We collect here the surface energy, electron affinity, ionisation energy and band gap of 12 films that contain arsenic. Each value was computed with PBEsol using GPAW 26.7.0.

```
crystal	crystal structure	film	surface energy (J/m²)	electron affinity (eV)	ionisation energy (eV)	band gap (eV)
InAs(10-10)	wurtzite	7.5 Å	0.464	4.1	4.93	0.81
Si2As2O(010)	Cmc2_1	6.3 Å	0.168	4.1	5.11	1.02
Ga5Sb4As(100)	I-4	19.0 Å	0.732	4.1	4.77	0.65
MgSiAs2(110)	I-42d	12.6 Å	0.713	4.3	5.27	0.94
MgSnAs2(11-20)	R3m	4.3 Å	0.464	4.2	5.43	1.24
GaAlAs2(110)	I-42d	18.0 Å	0.772	4.3	5.14	0.82
AlAs(110)	zinc blende	8.0 Å	0.800	4.4	5.40	1.05
Mg2AsI(11-20)	P3m1	6.2 Å	0.587	4.1	4.88	0.80
AlBAs2(11-20)	R3m	9.2 Å	0.645	4.6	4.93	0.34
GaInAs2(11-20)	R3m	10.4 Å	0.573	4.2	4.92	0.74
AlInAs2(11-20)	R3m	12.5 Å	0.634	4.2	5.13	0.97
NaSrAs(10-10)	P-62m	6.7 Å	0.746	2.7	2.96	0.30
```

The band gap ranges from 0.30 eV for NaSrAs(10-10) to 1.24 eV for MgSnAs2(11-20). Where the band gap is larger, the ionisation energy is usually higher as well. One exception concerns Mg2AsI(11-20) and AlBAs2(11-20). Of the two, Mg2AsI(11-20) has the larger band gap, at 0.80 eV compared with 0.34 eV. Its ionisation energy of 4.88 eV is nevertheless lower than the 4.93 eV found for AlBAs2(11-20).